We take 12 crystals of three elements and compare their effective electron mass and band gap, calculated with PBEsol using FLEUR MaX-R8.1. Before these calculations, the structures had been relaxed with r2SCAN. Unlike the other columns, the mean atomic mass is fixed by the formula rather than calculated.

```
crystal,electron mass (mₑ),mean atomic mass (u),band gap (eV)
KMgBi (P4/nmm),0.055,90.8,0.421
LuInN2 (I4_1/amd),0.133,79.5,1.072
NaSrAs (half-Heusler),0.167,61.8,1.214
Ag3SBr (R3),0.186,87.1,0.524
SrMgS2 (P4/mmm),0.187,44.0,1.522
BaSiO3 (cubic perovskite),0.228,42.7,1.518
NaCuBr2 (R-3m),0.245,61.6,1.149
YGa5N6 (P-3m1),0.248,43.5,0.485
KTaO3 (cubic perovskite),0.388,53.6,2.122
Sc3AlN4 (P-43m),0.462,27.2,2.363
ScAlO3 (cubic perovskite),0.593,24.0,1.448
ScAlO3 (R3c),2.647,24.0,4.693
```

Crystals with a higher mean atomic mass tend to have a smaller effective electron mass, though not in every case. Take KTaO3 and BaSiO3: the mean atomic mass is higher for KTaO3 (53.6 u against 42.7 u), but the effective electron mass is larger (0.388 mₑ against 0.228 mₑ). A further case that does not fit is NaCuBr2 against SrMgS2. Here NaCuBr2 has the higher mean atomic mass, 61.6 u to 44.0 u, but its effective electron mass is larger, 0.245 mₑ to 0.187 mₑ. The effective electron mass spans from KMgBi, at 0.055 mₑ, to ScAlO3 (R3c), at 2.647 mₑ.